# Calculated density and formation energy of crystals of space group P-62m

We calculated the density and formation energy of 13 crystals of space group P-62m with PBEsol, using the unnamed plane-wave code, and collected the results in the table.

```
crystal   density (g/cm³)  formation energy (eV/atom)
CoRu2               11.75                        0.09
Ti5Ta                6.87                        0.06
TiWGe               10.92                       -0.31
YMgGa                4.62                       -0.54
Ti2Ge                5.87                       -0.69
ScCuGe               6.38                       -0.72
Hf5TiTe6            10.56                       -0.74
CaAgP                5.18                       -0.82
ZrRuSi               7.83                       -0.99
Hf3As2S3             8.20                       -1.15
TaN                 14.44                       -1.34
Ta2NbN3             12.27                       -1.34
CsVF4                4.16                       -2.90
```

The highest density in the table belongs to TaN (14.44 g/cm³), the lowest to CsVF4 (4.16 g/cm³). Knowing the density of a crystal here tells you little about its formation energy. Averaged over the 3 crystals that contain tantalum, the density is 11.19 g/cm³. The remaining crystals average 7.55 g/cm³.